# Crystals that contain indium: calculated volume per atom and formation energy

The volume per atom and formation energy of 13 crystals that contain indium have been calculated with PET-OMat-S, using UPET. The results are collected in the following table. The values of mean atomic mass were obtained from the formula, not from the calculations.

```
crystal         structure  mean atomic mass (u)  volume per atom (Å³)  formation energy (eV/atom)
Al3InP4             P-43m                    40                22.107                       -0.52
ScAlIn2N4            Fmmm                    45                11.595                       -0.55
YIn3N4             P2_1/m                    61                13.477                       -0.27
GaInP2               R-3m                    62                19.143                        0.01
LiLu4InS8           F-43m                    77                24.001                       -1.75
InSbTeS2             Imm2                    86                35.558                       -0.16
Nb6AlIn              Pm-3                    87                18.340                       -0.08
Al2GaIn3Sb3As3       P31m                    88                29.891                       -0.15
Al3In3Sb4As2           Cm                    89                30.859                       -0.15
In4SbAsP2           I-42m                    90                29.602                       -0.17
AlIn4AuAs5P            Cm                    91                27.242                       -0.16
GaIn3Sb2AsP            Pm                    95                30.466                       -0.17
GaIn3Sb4            P-43m                   113                34.864                       -0.11
```

A tendency is seen for the volume per atom to rise with the mean atomic mass: a higher mean atomic mass mostly goes with a larger volume per atom. An exception is found in AlIn4AuAs5P and InSbTeS2: the mean atomic mass of AlIn4AuAs5P is higher (91 u against 86 u), yet its volume per atom is smaller (27.242 Å³ against 35.558 Å³).